This table collects calculated formation energies for 9 crystals of space group Amm2 that contain arsenic. The method throughout is PBEsol, and the program is GPAW 26.7.0. The mean atomic mass is not a result of the calculations. It follows directly from the chemical formula. Whether all of these crystals can be prepared is not something these calculations can answer. Some are known only from calculations.

```
crystal       mean atomic mass (u)  formation energy (eV/atom)
GaAl3As4                      56.3                       -0.40
Ga4SbAs3                      78.2                       -0.24
Ga2In6SbAs7                   92.2                       -0.20
Zn3GaNi3As                    64.6                       -0.12
Mg10GaAs                      32.3                       -0.06
Mg10TlAs                      43.5                       -0.05
Mg10ZnAs                      31.9                       -0.03
Ga2In4Sb3As3                  99.1                       -0.01
BSb3As4                       84.5                        0.25
```

Among these crystals the formation energy is highest for BSb3As4 and lowest for GaAl3As4, with values of 0.25 eV/atom and -0.40 eV/atom. No clear connection between the mean atomic mass and the formation energy can be seen in these data.